For 9 crystals that contain aluminium I calculated linear thermal expansion coefficient at 300 K and mean nearest-neighbour distance with PBEsol. The runs were done in Quantum ESPRESSO, and the results are in the table.

```
crystal     structure  linear thermal expansion at 300 K (×10⁻⁶/K)  mean nearest-neighbour distance (Å)
ScAl3N4            Cm                                          3.2                                1.912
TiAlN2          P-4m2                                          3.8                                1.930
Al2CdTe4          I-4                                          8.2                                2.660
Al2S3            R-3c                                          8.3                                2.371
ZrAl3      Cu3Au type                                         11.3                                2.877
YAl2      cubic Laves                                         11.3                                2.916
LaAl2     cubic Laves                                         11.5                                3.013
TiAlAu2       Heusler                                         13.6                                2.759
Al2Cu            Immm                                         18.9                                2.668
```

- Linear thermal expansion coefficient at 300 K ranges from 3.2 ×10⁻⁶/K for ScAl3N4 to 18.9 ×10⁻⁶/K for Al2Cu.
- Mean nearest-neighbour distance tends to follow linear thermal expansion coefficient at 300 K: the entries with a larger linear thermal expansion coefficient at 300 K mostly show a larger mean nearest-neighbour distance.
- Al2Cu and YAl2 do not fit the tendency. The linear thermal expansion coefficient at 300 K of Al2Cu is larger (18.9 ×10⁻⁶/K against 11.3 ×10⁻⁶/K), while its mean nearest-neighbour distance is smaller (2.668 Å against 2.916 Å).